Below, formation energy and volume per atom for 11 crystals of space group I4/mcm. All of it was calculated in SevenNet at the SevenNet-0 level.

| crystal | formation energy (eV/atom) | volume per atom (Å³) |
|---|---|---|
| SrZrO3 | −3.26 | 14.39 |
| SrTiO3 | −3.18 | 12.25 |
| Nb2Ni | −0.20 | 15.89 |
| CdPbTe2 | −0.31 | 31.74 |
| SrHfO3 | −3.43 | 13.93 |
| KGaF4 | −2.60 | 15.73 |
| YAlO3 | −3.30 | 10.34 |
| Ta2Co | −0.28 | 15.61 |
| PdGe2 | −0.24 | 17.27 |
| LaTiO3 | −3.26 | 12.44 |
| Na2In | −0.09 | 32.38 |

As the formation energy goes up, the volume per atom mostly goes up with it. Compare SrTiO3 and SrHfO3. The formation energy of SrTiO3 is higher (−3.18 eV/atom against −3.43 eV/atom), but its volume per atom is smaller (12.25 Å³ against 13.93 Å³). The same thing happens with Nb2Ni and CdPbTe2. Nb2Ni has the higher formation energy of the two, −0.20 eV/atom compared with −0.31 eV/atom, and still its volume per atom of 15.89 Å³ is smaller than that of CdPbTe2, which is 31.74 Å³.